# Calculated band gaps of crystals of space group Amm2 that contain oxygen

The band gaps listed here for 10 crystals of space group Amm2 that contain oxygen are calculated values (PBEsol, Quantum ESPRESSO 7.5). Unlike the other columns, the mean atomic mass is fixed by the formula alone.

| crystal | mean atomic mass (u) | band gap (eV) |
|---|---|---|
| NbMoO5 | 38.4 | 0.0 |
| Li2NbBiO6 | 41.2 | 0.4 |
| K3TaNbSbO9 | 43.8 | 2.3 |
| Sr2ScTaO6 | 49.7 | 1.4 |
| CaZr3Pb2O9 | 58.1 | 3.1 |
| ZrHf6TiO16 | 61.1 | 3.4 |
| Hf3NbO8 | 63.0 | 0.0 |
| NaLaPb2O6 | 67.2 | 0.0 |
| NaHf2BiO6 | 68.5 | 3.2 |
| MgHg3O4 | 86.3 | 0.0 |

Close in mean atomic mass (67.2 u, 68.5 u), NaLaPb2O6 and NaHf2BiO6 are clearly apart in band gap (0.0 eV, 3.2 eV). No consistent trend links mean atomic mass and band gap in these data.

PBEsol tends to give band gaps below the measured values. Whether each of these crystals can actually be made is not settled by such calculations, and some are purely hypothetical.